Here are 19 crystals that contain rubidium. We calculated their minimum direct gap and volume per atom with PBEsol, using VASP. Don't count the mean atomic mass as a result. It comes from the formula alone.

```
crystal                    minimum direct gap (eV)  volume per atom (Å³)  mean atomic mass (u)
RbCl (P6_3/mmc)                              4.638                 43.33                  60.5
CsRbBr2 (P-3m1)                              4.225                 43.24                  94.5
Rb6Br5Cl (C2/m)                              4.138                 33.13                  79.0
RbK2BiCl6 (Fm-3m)                            3.890                 37.17                  58.5
Rb2BaZnF6 (P4/mmm)                           3.869                 20.42                  48.8
RbTaO3 (cubic perovskite)                    2.459                 13.07                  62.9
Rb2AgSbCl6 (Fm-3m)                           2.263                 28.98                  61.3
RbK3Na4S4 (P-43m)                            2.227                 29.05                  35.2
RbLiTa2O6 (P4/mmm)                           2.145                 12.61                  55.0
RbLiTa2O6 (Fm-3m)                            2.127                 12.63                  55.0
RbCaSb (P4/nmm)                              1.746                 39.80                  82.4
Rb2Te (Pnma)                                 1.736                 44.79                  99.5
Rb2LiRhBr6 (P-3m1)                           1.417                 29.30                  76.0
RbYSO (Pmm2)                                 1.413                 27.64                  55.6
Rb4PdPt (R-3m)                               1.030                 40.40                 107.2
RbNaO (P4/nmm)                               0.957                 22.42                  41.5
RbAu3AsI (P3m1)                              0.640                 31.39                 146.4
Rb2SnPbI6 (P4/mmm)                           0.559                 47.43                 125.8
Rb2Ti2Ag2PN3 (Fmm2)                          0.549                 20.36                  55.5
```

- Put the mean atomic mass next to the volume per atom. Mostly, when one goes up, so does the other.
- Here's an exception. The mean atomic mass of RbTaO3, 62.9 u, is higher than the 35.2 u of RbK3Na4S4. Even so, the volume per atom of RbTaO3 is smaller: 13.07 Å³, where RbK3Na4S4 has 29.05 Å³.
- The mean atomic mass of RbCl is 60.5 u. For Rb2AgSbCl6 it's 61.3 u. Almost the same. But the volume per atom is 43.33 Å³ for one and 28.98 Å³ for the other.